Indium-doped crystals that contain selenium: computed change in volume per atom and distance to the site's neighbours

We calculate the change in volume per atom and distance to the site's neighbours of 10 indium-doped crystals that contain selenium with PBEsol, using VASP, and collect the results in the table below.

```
crystal     crystal structure                                                              defect  change in volume (%)  mean distance to neighbours (Å)
Sn2TeSe                  R-3m                                          In-doped, cell of 28 atoms                -0.436                             3.05
MgHgTeSe                  R3m                                          In-doped, cell of 28 atoms                 0.754                             2.73
ZnHgSe2                   R3m  In-doped, −1% biaxial strain in the (0001) plane, cell of 28 atoms                 0.727                             2.61
Pb3TeSeS                 P3m1                                          In-doped, cell of 24 atoms                -1.145                             2.96
MgCd3Se2S2               Cmm2                                          In-doped, cell of 32 atoms                 1.696                             2.59
TlMo3Se3               P6_3/m                                          In-doped, cell of 28 atoms                -0.616                             3.46
Mg3SeS2                  P3m1                                          In-doped, cell of 24 atoms                 2.364                             2.67
CdPbSe2                  R-3m                                          In-doped, cell of 28 atoms                -1.062                             2.95
Al2CdSe4             I4_1/amd                                          In-doped, cell of 28 atoms                 0.989                             2.62
CdPb3Se4                 R-3m                                          In-doped, cell of 32 atoms                -0.860                             2.94
```

The change in volume per atom and the distance to the site's neighbours tend to run in opposite directions: where the change in volume per atom is larger, the distance to the site's neighbours is usually smaller. In-doped Sn2TeSe departs from this tendency. Its change in volume per atom is larger than that of In-doped CdPbSe2 (-0.436 % against -1.062 %), but its distance to the site's neighbours is larger (3.05 Å against 2.95 Å). The mean change in volume per atom is 1.605 % among the 3 crystals that contain magnesium and -0.343 % among the others.